Band gap, formation energy and volume per atom for a set of crystals that contain rubidium

Listed below are the calculated band gap, formation energy and volume per atom of 16 crystals that contain rubidium. The calculations were done with PBEsol in VASP.

```
crystal      structure  band gap (eV)  formation energy (eV/atom)  volume per atom (Å³)
RbHf2AlO6       P4/mmm          2.346                     -2.9889                 14.14
RbSn3         P6_3/mmc          0.000                     -0.1588                 33.38
Rb2CuPbBr6       Fm-3m          0.000                     -1.1849                 31.76
Cs2Rb2NCl           Pm          0.000                     -0.3081                 36.64
CsRbSe          P4/mmm          1.812                     -1.0739                 44.76
Rb2PtF6          P-3m1          2.577                     -2.1719                 16.26
RbAg3Cl4         Pm-3m          0.952                     -0.6650                 23.45
RbKHgO2           Cmcm          2.142                     -1.0919                 22.68
Rb3Bi         P6_3/mmc          0.000                     -0.2674                 47.78
Rb4ClF3          Pm-3m          5.125                     -2.4137                 26.36
RbKTa2O6          Amm2          2.039                     -2.7229                 12.89
Rb2Sn2Pb2O7        P-3          2.724                     -1.4729                 21.45
Rb4ZrSe4         P-43m          2.628                     -1.2040                 36.88
RbNaTiO3          C2/c          3.558                     -2.5158                 14.81
RbYSeO            Pmm2          0.758                     -1.9861                 29.51
CsRbInAgI6       F-43m          0.000                     -1.0196                 39.92
```

In most cases, a higher formation energy goes together with a smaller band gap. The trend does not hold for Rb2Sn2Pb2O7 and RbKTa2O6. Although Rb2Sn2Pb2O7 has the higher formation energy of the two (-1.4729 eV/atom against -2.7229 eV/atom), its band gap is larger than that of RbKTa2O6 (2.724 eV against 2.039 eV).

The tendency is broken again by RbAg3Cl4 and Rb2CuPbBr6. For RbAg3Cl4 we find a higher formation energy than for Rb2CuPbBr6, namely -0.6650 eV/atom against -1.1849 eV/atom, and yet a band gap of 0.952 eV, which is larger than the 0.000 eV found for Rb2CuPbBr6. Rb2CuPbBr6 and Rb4ZrSe4 have nearly the same formation energy (-1.1849 eV/atom and -1.2040 eV/atom), but their band gap differs clearly: 0.000 eV for Rb2CuPbBr6 and 2.628 eV for Rb4ZrSe4.